Calculated elastic constant C12, elastic constant C11 and lattice parameter c for crystals of space group P-6m2 that contain selenium

I ran SevenNet-l3i5+D3(BJ) calculations in SevenNet for 6 crystals of space group P-6m2 that contain selenium, and the table gives the resulting elastic constant C12, elastic constant C11 and lattice parameter c.

```
crystal,C12 (GPa),C11 (GPa),c (Å)
GaInSe2,32.0,65,16.4372
GaInSeS,34.6,75,16.1525
In2SeS,35.4,68,16.4620
MoTeSe,65.3,118,13.2762
WTeSe,66.5,126,13.2777
WMoSe2S2,77.0,172,12.3725
```

- Crystals with a higher elastic constant C11 mostly had a higher elastic constant C12 as well.
- This did not hold for GaInSeS compared with In2SeS. With a higher elastic constant C11 of 75 GPa against 68 GPa, GaInSeS still had a lower elastic constant C12, 34.6 GPa against 35.4 GPa.
- The 3 crystals that contain indium had a mean elastic constant C12 of 34.0 GPa, against 69.6 GPa for the rest.
- Of all the crystals in the table, WMoSe2S2 came out with the highest elastic constant C12, 77.0 GPa, while GaInSe2 came out with the lowest elastic constant C12, 32.0 GPa.